I computed the volume per atom and density for 17 crystals that contain germanium with PBE, using VASP, and collect the results in the following table. I obtained the mean atomic mass from the formula of each crystal, not from the calculations.

```
crystal,structure,volume per atom (Å³),density (g/cm³),mean atomic mass (u)
GeCl2,fluorite,24.1,3.29,48
GeBr4,R-3m,37.4,3.48,78
SiGe2C2,Cmmm,18.4,3.57,39
SiGe2,Pn-3m,25.8,3.72,58
Ga2GeSe2,P4/mmm,31.8,3.87,74
Ge4S,P-6m2,25.5,4.21,65
Si2Ge,I4/mmm,16.5,4.33,43
RbGe4N2,I4/mmm,21.8,4.40,58
SiGe3,R-3m,22.8,4.47,61
YTiGeAs3,Cmmm,25.5,4.71,72
GaGe,zinc blende,24.5,4.82,71
PtSi4Ge,F-43m,16.0,6.58,63
PdRuGe3,cubic perovskite,21.4,6.62,85
TaGe3,I4/mmm,17.5,9.45,100
W3Ge,ReO3 type,25.1,10.34,156
Ta4Ge,I4/mmm,17.6,15.06,159
W3Ge,Cu3Au type,15.8,16.44,156
```

In most cases, the crystal with the higher density also has the higher mean atomic mass. I note an exception in RbGe4N2 and GeBr4: RbGe4N2 has the higher density (4.40 g/cm³, against 3.48 g/cm³ for GeBr4), while its mean atomic mass of 58 u is lower than the 78 u of GeBr4.

GeBr4 is less dense than RbGe4N2 although its atoms are heavier, because they take up more room: 37.4 Å³ per atom against 21.8 Å³. Comparing SiGe3 with Ga2GeSe2 gives another exception: although SiGe3 has the higher density, 4.47 g/cm³ against 3.87 g/cm³, its mean atomic mass (61 u) is lower than that of Ga2GeSe2 (74 u). Density is mean atomic mass over volume per atom. The mean mass is higher for Ga2GeSe2, but its volume per atom of 31.8 Å³ exceeds the 22.8 Å³ of SiGe3 by enough to make Ga2GeSe2 less dense. I find the highest density for W3Ge (Cu3Au type) (16.44 g/cm³) and the lowest for GeCl2 (3.29 g/cm³).

PBE usually gives volumes slightly larger than measured, and so densities slightly too low.